**Exercise: comparing band gap, electron affinity and ionisation energy across sheets that contain tellurium**

The values in the table are not measured but calculated: band gap, electron affinity and ionisation energy for 11 sheets that contain tellurium, obtained with LDA in GPAW 26.7.0 with local orbitals. These calculations start from structures that had already been relaxed with rev-vdW-DF2.

```
crystal                       form  band gap (eV)  electron affinity (eV)  ionisation energy (eV)
Sb2Te2Se              single layer           0.60                    4.61                    5.21
WMoTe2Se2                 2 layers           0.99                    4.10                    5.09
MoTe2      turned 180°, Te over Mo           0.96                    4.10                    5.06
GaTe                      2 layers           0.77                    4.10                    4.86
GeSnTeSe                  4 layers           0.58                    4.26                    4.83
Ge4TeSeS2             single layer           1.12                    3.66                    4.78
Pb2TeSe               single layer           0.86                    3.69                    4.55
Ge4TeSe3                  2 layers           0.71                    3.83                    4.54
Ge2TeSe               single layer           0.62                    3.88                    4.50
Sn2TeSe                   2 layers           0.64                    3.81                    4.44
WTeSe                     2 layers           0.83                    3.43                    4.26
```

If we order the crystals by electron affinity, the ionisation energy mostly increases along the list as well. Not every pair follows this. Although Ge2TeSe has a larger electron affinity than Ge4TeSeS2 (3.88 eV against 3.66 eV), its ionisation energy is lower (4.50 eV against 4.78 eV). Another exception is found when we compare GeSnTeSe with WMoTe2Se2. The electron affinity of GeSnTeSe is larger, 4.26 eV against 4.10 eV, but its ionisation energy is lower: 4.83 eV for GeSnTeSe and 5.09 eV for WMoTe2Se2. The ionisation energy ranges from 4.26 eV for WTeSe up to 5.21 eV for Sb2Te2Se.